Maximum gap near the Fermi level, distance to the site's neighbours and change in volume per atom, computed for point defects in crystals that contain tin

Below you'll find the maximum gap near the Fermi level, distance to the site's neighbours and change in volume per atom of 15 point defects in crystals that contain tin. Everything was calculated in VASP at the PBEsol level.

```
crystal    crystal structure                                          defect  max. gap near the Fermi level (eV)  mean distance to neighbours (Å)  change in volume (%)
Si11Sn                 P-4m2                      Sb-doped, cell of 48 atoms                               0.242                           2.5763                -0.198
Si4SnC5                  R3m                                         6.25% P                               0.383                           1.8682                -0.373
MgAg2SnS4                I-4                      Bi-doped, cell of 32 atoms                               0.610                           2.6057                 1.299
SnC              zinc blende                       B-doped, cell of 32 atoms                               0.695                           2.2038                 0.826
ZrMn2SnO6                 R3                      Bi-doped, cell of 40 atoms                               0.731                           2.3201                 0.832
ZnSnO3                   R-3                      Bi-doped, cell of 40 atoms                               0.732                           2.2363                 1.557
RbKSn2O3                R-3m  25% Sb, +1% biaxial strain in the (0001) plane                               0.769                           2.0221                -1.376
Si3SnC4                 P3m1                      In-doped, cell of 32 atoms                               0.769                           2.1318                -0.238
HfSn3O8                 Pmmm                      Pd-doped, cell of 24 atoms                               0.792                           2.0116                -1.814
SiGeSn2O8                I-4                                        6.25% Cl                               0.797                           2.3914                 9.129
MgZnSnO4                Imma                      Ta-doped, cell of 28 atoms                               0.876                           1.8712                 1.044
SnS2                I4_1/amd                      Ca-doped, cell of 24 atoms                               0.886                           2.8063                 3.560
SiGeSnN4                  Cm                      In-doped, cell of 28 atoms                               0.958                           2.1626                 0.285
SnO2                      P1                                         6.25% N                               1.027                           2.0792                 0.400
MgSnO3                   R-3                      Cd-doped, cell of 40 atoms                               2.252                           2.2819                 1.947
```

In most cases, a crystal with a larger distance to the site's neighbours also has a larger change in volume per atom. It doesn't hold for Sb-doped Si11Sn compared with Ta-doped MgZnSnO4. Its distance to the site's neighbours is larger (2.5763 Å against 1.8712 Å), yet its change in volume per atom, at -0.198 %, is smaller than that of Ta-doped MgZnSnO4, at 1.044 %. The largest change in volume per atom in the table belongs to SiGeSn2O8 with 6.25% Cl, at 9.129 %, and the smallest to Pd-doped HfSn3O8, at -1.814 %.